**Table of volume per atom and density of states near the Fermi level across crystals that contain nitrogen**

This memo covers 14 crystals that contain nitrogen. Their volume per atom and density of states near the Fermi level come from LDA calculations run in CP2K 2026.2 and are given in the table that follows.

```
crystal            volume per atom (Å³)  DOS within 0.2 eV of the Fermi level (states/eV per atom)
InBPN (P-6m2)                     16.72                                                      0.837
Ti2VMoN2 (Imm2)                   11.43                                                      0.722
Ti4ZnPbN2 (P-6m2)                 13.30                                                      0.578
MgSiN2 (P-6m2)                    12.72                                                      0.542
TiMoN (I-4m2)                     11.44                                                      0.503
VCrMo2N4 (P-6m2)                   8.80                                                      0.448
Ti2AlN (P6_3/mmc)                 12.52                                                      0.443
GaSbN2 (P-4m2)                    14.46                                                      0.421
GaBSbN (P3m1)                     15.79                                                      0.317
Ti2CN (R-3m)                       9.36                                                      0.314
NiBBiN (P4/nmm)                   12.68                                                      0.278
CaGaN (P4/nmm)                    15.12                                                      0.142
AlGaP2N4 (Pmm2)                   10.74                                                      0.128
Al2GaPN2 (P3m1)                   13.33                                                      0.095
```

Of the crystals listed, InBPN has the highest density of states near the Fermi level (0.837 states/eV per atom) and Al2GaPN2 has the lowest density of states near the Fermi level (0.095 states/eV per atom). The volume per atom and the density of states near the Fermi level of these crystals do not follow each other in any clear way. For the 5 crystals that contain gallium, the mean density of states near the Fermi level comes to 0.221 states/eV per atom. For all others it comes to 0.518 states/eV per atom. Compare Ti4ZnPbN2 (volume per atom 13.30 Å³) with Al2GaPN2 (volume per atom 13.33 Å³). The volume per atom is nearly the same, yet the density of states near the Fermi level is 0.578 states/eV per atom in one case and 0.095 states/eV per atom in the other. LDA usually gives volumes slightly smaller than measured, and so densities slightly too high.